## Table of Poisson's ratio and elastic constant C44 for crystals of four elements

Here we report calculated Poisson's ratio and elastic constant C44 for 13 crystals of four elements. All values come from PET-OMat-S calculations run in UPET.

```
crystal             Poisson's ratio  C44 (GPa)
ZrNb2CN2 (I4/mmm)              0.26     113.89
LiNbMoO6 (R3)                  0.31      13.76
Ti4Cr2CN (P-3m1)               0.44      27.82
LuFeNiO4 (R3m)                 0.34      67.21
Ba2LaVO6 (I4/m)                0.36      16.65
Mg2Hg2SeS3 (P3m1)              0.35      14.98
Nb3Mo3CN5 (P4mm)               0.36      33.29
Na3YMgSe4 (P-43m)              0.41       5.92
Ti2MoSiC2 (P-6m2)              0.25     148.38
ScNbMnCo (P4mm)                0.32      41.54
Cd4TeSe2S (P3m1)               0.34      13.60
BaTiAl4Au4 (P4mm)              0.46       1.06
BaZrAl2O6 (P4/mmm)             0.24     131.59
```

BaTiAl4Au4 has the highest Poisson's ratio in the table, at 0.46, and BaZrAl2O6 has the lowest Poisson's ratio, at 0.24. The elastic constant C44 and the Poisson's ratio largely run against each other here: a higher elastic constant C44 usually comes with a lower Poisson's ratio. One departure concerns Ti4Cr2CN and Cd4TeSe2S. With 27.82 GPa, Ti4Cr2CN has a higher elastic constant C44 than Cd4TeSe2S with 13.60 GPa, but its Poisson's ratio is higher: 0.44 compared with 0.34.